Computed lattice parameter a and formation energy of crystals with the half-Heusler structure

We run MACE with MACE-MPA-0 on 11 crystals with the half-Heusler structure and report their calculated lattice parameter a and formation energy in the table.

| crystal | a (Å) | formation energy (eV/atom) |
|---|---|---|
| ScRhS | 6.02 | -0.899 |
| YAlAu | 6.65 | -0.589 |
| ScRhTe | 6.30 | -1.064 |
| HfNiSn | 6.11 | -0.629 |
| AlGaC | 5.43 | 0.831 |
| TiMoSi | 5.91 | 0.268 |
| ZrCoSb | 6.09 | -0.706 |
| ScRhSe | 6.11 | -0.990 |
| ZnAgN | 5.49 | 0.733 |
| KCuO | 5.92 | -0.224 |
| ScAuSi | 6.16 | -0.634 |

Where the lattice parameter a is larger, the formation energy is usually lower. One exception involves YAlAu and ScRhS. The lattice parameter a of YAlAu is larger (6.65 Å against 6.02 Å), but its formation energy is higher (-0.589 eV/atom against -0.899 eV/atom). The formation energy reaches its maximum for AlGaC (0.831 eV/atom) and its minimum for ScRhTe (-1.064 eV/atom). Replacing the element by the next one down its group, as in ScRhS -0.899 eV/atom, ScRhSe -0.990 eV/atom, ScRhTe -1.064 eV/atom, decreases the formation energy each time. For the 3 crystals that contain rhodium, the mean formation energy is -0.984 eV/atom, while the remaining crystals average -0.119 eV/atom.